# Ionisation energy, minimum direct gap and electron affinity of films that contain zirconium

Here we turn to 13 films that contain zirconium. Their ionisation energy, minimum direct gap and electron affinity, as calculated with HSE06@PBE in GPAW, are listed in the table that follows. All crystal structures had first been relaxed with PBEsol, and the calculations were then carried out on those structures.

| crystal | crystal structure | film | ionisation energy (eV) | minimum direct gap (eV) | electron affinity (eV) |
|---|---|---|---|---|---|
| ZrNF(001) | P2_1/c | 5.3 Å | 3.6 | 2.32 | 1.26 |
| ZrSiC2(11-20) | P6_3mc | 8.2 Å | 4.0 | 1.76 | 2.36 |
| ZrO2(010) | Pca2_1 | 15.2 Å | 8.2 | 5.28 | 3.01 |
| Ba2ZrS4(100) | I4/mmm | 12.3 Å | 5.1 | 2.08 | 3.20 |
| CaZrS3(010) | Pnma | 7.4 Å | 5.9 | 2.37 | 3.57 |
| Zr3Sn2O10(001) | – | 8 Å, Sn at the surface | 7.4 | 3.26 | 4.14 |
| ZrSi3O8(100) | Cmmm | 9.1 Å | 8.1 | 3.92 | 4.19 |
| BaZrS3(001) | Pnma | 13.9 Å | 6.4 | 2.09 | 4.27 |
| Zr2SO3(100) | – | 10 Å, S at the surface | 7.2 | 3.11 | 4.66 |
| ZrS2(001) | P2_1/c | 6.2 Å | 7.0 | 2.21 | 4.80 |
| ZrSnS4(110) | Imma | 10.3 Å | 6.8 | 2.01 | 4.81 |
| ZrHfS4(010) | P2_1/c | 9.4 Å | 6.9 | 1.84 | 5.11 |
| ZrGeO4(010) | Cmmm | 10.0 Å | 8.2 | 2.65 | 5.65 |

Among the crystals, 5 contain oxygen. Their ionisation energy averages 7.8 eV, and that of the others averages 5.7 eV. We can see a general tendency here: where the ionisation energy is higher, the minimum direct gap is mostly larger as well. Looking closely, ZrHfS4(010) and ZrNF(001) do not fit the pattern. The ionisation energy is 6.9 eV for ZrHfS4(010) and 3.6 eV for ZrNF(001), while the minimum direct gap is 1.84 eV for ZrHfS4(010) and 2.32 eV for ZrNF(001), so the minimum direct gap of ZrHfS4(010) is smaller.